# Crystals that contain boron: longitudinal speed of sound and elastic constant C44

In this section I turn to 10 crystals that contain boron. Their longitudinal speed of sound and elastic constant C44, as listed below, come from calculations with PET-MAD-S 1.6 that I carried out in UPET.

| crystal | longitudinal speed of sound (km/s) | C44 (GPa) |
|---|---|---|
| GaBBi2 (P3m1) | 3.4 | 27 |
| GaAg2BS4 (I-4) | 4.6 | 14 |
| LaCd2Ru2B (P4/mmm) | 4.8 | 47 |
| AlInB2As4 (R3m) | 5.4 | 39 |
| CaPdBN (P4/nmm) | 6.2 | 61 |
| TaB2 (P6/mmm) | 6.5 | 252 |
| Al3B2As3P2 (R3m) | 7.0 | 53 |
| BPO4 (I-4) | 7.2 | 68 |
| Nb2BP (P6_3/mmc) | 7.4 | 178 |
| AlB4N5 (R3m) | 13.5 | 180 |

The highest longitudinal speed of sound in the table belongs to AlB4N5 and the lowest to GaBBi2. Looking down the table, I see that the crystals with a higher elastic constant C44 mostly show a higher longitudinal speed of sound too.

A counterexample: TaB2 (elastic constant C44 252 GPa, longitudinal speed of sound 6.5 km/s) and BPO4 (elastic constant C44 68 GPa, longitudinal speed of sound 7.2 km/s). The elastic constant C44 of TaB2 is higher, yet its longitudinal speed of sound is lower. Averaged over the 3 crystals that contain aluminium, the longitudinal speed of sound is 8.6 km/s. For the remaining crystals the mean is 5.7 km/s. The elastic constant C44 hardly distinguishes Nb2BP from AlB4N5, being 178 GPa and 180 GPa respectively. Their longitudinal speed of sound does: 7.4 km/s for Nb2BP, 13.5 km/s for AlB4N5.